## Table of mean nearest-neighbour distance and density, crystals of space group P-3m1 that contain tin

The table holds calculated mean nearest-neighbour distance and density of 12 crystals of space group P-3m1 that contain tin. Method: SevenNet-0. Program: SevenNet 0.13.0. Unlike the other values, the mean atomic mass is fixed by the formula.

\begin{tabular}{lrrr}
\hline
crystal & mean atomic mass (u) & mean nearest-neighbour distance (Å) & density (g/cm³) \\
\hline
AgAu5Sn6 & 150.4 & 2.8902 & 10.438 \\
In6Au2Sn & 133.5 & 2.9272 & 8.190 \\
Ba3Ru2SnO9 & 58.5 & 2.2168 & 6.962 \\
Hf2SnO6 & 63.5 & 2.1975 & 9.453 \\
GeSn & 95.7 & 2.6415 & 5.278 \\
NiPdSn2 & 100.6 & 2.6529 & 8.676 \\
NiCuSn2 & 89.9 & 2.5946 & 8.134 \\
CsRb2Sn3Br9 & 91.9 & 3.1656 & 3.777 \\
Li13Sn5 & 38.0 & 2.7976 & 3.487 \\
SnSiO4 & 35.1 & 1.7399 & 2.593 \\
Sn3Te2Se & 115.1 & 3.1229 & 6.137 \\
Zr3SnPb2O9 & 63.4 & 2.2189 & 7.011 \\
\hline
\end{tabular}

A larger mean nearest-neighbour distance mostly goes with a higher mean atomic mass. Compare CsRb2Sn3Br9 and AgAu5Sn6. For CsRb2Sn3Br9, the mean nearest-neighbour distance is 3.1656 Å, for AgAu5Sn6 it is 2.8902 Å. So the mean nearest-neighbour distance of CsRb2Sn3Br9 is larger. But the mean atomic mass of CsRb2Sn3Br9, 91.9 u, is lower than that of AgAu5Sn6, 150.4 u. CsRb2Sn3Br9 has the largest mean nearest-neighbour distance in the table, 3.1656 Å. The smallest mean nearest-neighbour distance belongs to SnSiO4, with 1.7399 Å.